Crystals that contain palladium: density, Fermi velocity and volume per atom

The values below are calculated, not measured. They give the density, Fermi velocity and volume per atom of 13 crystals that contain palladium, from LDA runs in GPAW.

```
crystal      structure  density (g/cm³)  mean Fermi velocity (×10⁵ m/s)  volume per atom (Å³)
ScPd         CsCl type              7.5                           6.220                 16.84
Al2PdRu         P4/mmm              8.2                           7.676                 13.27
MnPdSb    half-Heusler              8.5                           8.629                 18.46
PdSb         NiAs type              9.6                           8.210                 19.64
AlPd3       Cu3Au type             10.3                           3.612                 13.92
Ni2Pd        CdI2 type             10.6                           2.599                 11.63
Ag2PdSn        Heusler             10.9                           9.502                 16.76
InAuPdSn          P3m1             11.0                           8.242                 20.19
CoPd              Pmma             11.1                           2.670                 12.35
LuPd2Sb        Heusler             11.9                           5.621                 17.81
LuInPd2        Heusler             11.9                           7.391                 17.51
AuHgPd2        Heusler             15.8                           8.116                 16.02
PdPt3             Cmmm             19.7                           3.388                 14.54
```

The density ranges from 7.5 g/cm³ for ScPd to 19.7 g/cm³ for PdPt3. Knowing the density of a crystal here does not tell us much about its Fermi velocity.